Crystals of three elements compared by Fermi velocity and density of states near the Fermi level

None of the numbers in this table were measured. They are the Fermi velocity and density of states near the Fermi level of 8 crystals of three elements, computed with LDA in GPAW 26.7.0. The crystal structures used here had been relaxed beforehand with a different method, PBE+D3(BJ). Only the mean atomic mass does not come from the calculations, since it is determined by the formula.

| crystal | structure | mean Fermi velocity (×10⁵ m/s) | mean atomic mass (u) | DOS within 0.2 eV of the Fermi level (states/eV per atom) |
|---|---|---|---|---|
| AuSbS2 | P4mm | 10.6 | 95.7 | 0.228 |
| In2BiSb | P4mm | 6.4 | 140.1 | 0.290 |
| CuScO2 | P4/mmm | 5.2 | 35.1 | 0.298 |
| MoPBr | R3m | 3.3 | 68.9 | 0.183 |
| TiTeS | P3m1 | 3.2 | 69.2 | 0.448 |
| InAuO2 | P4mm | 2.2 | 85.9 | 0.609 |
| HfTeS | R3m | 2.1 | 112.7 | 0.389 |
| TaAsBr | R3m | 2.1 | 111.9 | 0.972 |

Crystals with a higher density of states near the Fermi level tend to have a lower Fermi velocity. One exception is In2BiSb. Its density of states near the Fermi level of 0.290 states/eV per atom is higher than the 0.183 states/eV per atom of MoPBr, but its Fermi velocity, at 6.4 ×10⁵ m/s, is higher than that of MoPBr, at 3.3 ×10⁵ m/s.